Computed maximum gap near the Fermi level and distance to the site's neighbours of selected point defects in crystals that contain potassium

Listed below are the calculated maximum gap near the Fermi level and distance to the site's neighbours of 10 point defects in crystals that contain potassium. The calculations were done with r2SCAN in the unnamed code.

| crystal | crystal structure | defect | max. gap near the Fermi level (eV) | mean distance to neighbours (Å) |
|---|---|---|---|---|
| K2Na3Br5 | I4/mmm | Cs-doped, cell of 50 atoms | 4.8 | 3.3984 |
| KCl | rock salt | S-doped, cell of 32 atoms | 4.4 | 3.1976 |
| KYS2 | R-3m | P-doped, cell of 52 atoms | 2.1 | 2.8324 |
| KY2CuS4 | Cmcm | Pb-doped, cell of 32 atoms | 1.1 | 2.6707 |
| K3TaO8 | I-42m | Sr-doped, cell of 24 atoms | 2.0 | 2.5245 |
| KNbO3 | Amm2 | Cl-doped, cell of 40 atoms | 2.0 | 2.5055 |
| K2PtCl4 | P4/mmm | Br-doped, cell of 28 atoms | 2.1 | 2.4402 |
| KTaO3 | cubic perovskite | F-doped, cell of 35 atoms | 2.7 | 2.2053 |
| KNaMg2F6 | P4/mmm | 8.33% O | 5.4 | 1.9942 |
| K2BrClO6 | R3m | I-doped, cell of 40 atoms | 4.1 | 1.8132 |

In this table, the distance to the site's neighbours and the maximum gap near the Fermi level show no clear relation to each other.